# Calculated densities of states at the Fermi level of crystals of three elements

The densities of states at the Fermi level of 11 crystals of three elements were calculated with VASP at the optB88-vdW level and are collected in the table. Before the calculations, the structures were relaxed using PBEsol. The mean atomic mass is not a calculated result but follows from the formula.

```
crystal           DOS at the Fermi level (states/eV per atom)  mean atomic mass (u)
Zn2AgAu (P4/mmm)                                          0.2                 108.9
Cd2AgAu (Pmm2)                                            0.3                 132.4
Mg2AgAu (P4/mmm)                                          0.3                  88.4
AgAuHg2 (Pmm2)                                            0.3                 176.5
Al2BiP (R-3m)                                             0.4                  73.5
ZrMoP (P-62m)                                             0.4                  72.7
TiNbS4 (Cmmm)                                             0.5                  44.8
TiNbO4 (Cmmm)                                             0.6                  34.1
RuMoP (P-62m)                                             0.8                  76.0
NiMoP (P-62m)                                             0.9                  61.9
MnCoNi6 (P4/mmm)                                          1.2                  58.3
```

On the whole, the mean atomic mass is lower where the density of states at the Fermi level is higher. Compare AgAuHg2 and Zn2AgAu: 0.3 states/eV per atom against 0.2 states/eV per atom for the density of states at the Fermi level, but 176.5 u against 108.9 u for the mean atomic mass, so the mean atomic mass of AgAuHg2 is higher despite its higher density of states at the Fermi level.